## Density and mean nearest-neighbour distance for a set of crystals that contain nickel

For 9 crystals that contain nickel, the density and mean nearest-neighbour distance were calculated with EAM in LAMMPS, and the results are collected in the table. The mean atomic mass follows from the formula alone and does not come from the calculations.

| crystal | density (g/cm³) | mean nearest-neighbour distance (Å) | mean atomic mass (u) |
|---|---|---|---|
| ZrAlNi2 (Heusler) | 6.625 | 2.677 | 59 |
| Fe2NiPt (Pmm2) | 12.918 | 2.543 | 91 |
| NiCu (P4/nmm) | 8.844 | 2.518 | 61 |
| Co6NiPd (Pmn2_1) | 9.236 | 2.505 | 65 |
| Fe3Co3Ni5Pt (Pm) | 10.213 | 2.488 | 69 |
| Fe5Co4Ni (Cmmm) | 8.354 | 2.454 | 57 |
| Al2Ni (antifluorite) | 4.174 | 2.442 | 38 |
| AlNi2 (P-3m1) | 7.361 | 2.375 | 48 |
| NiCuPt (half-Heusler) | 12.811 | 2.373 | 106 |

Of the crystals in the table, ZrAlNi2 has the largest mean nearest-neighbour distance at 2.677 Å, and NiCuPt has the smallest, at 2.373 Å. In this table, the mean nearest-neighbour distance and the mean atomic mass show no clear relation to each other.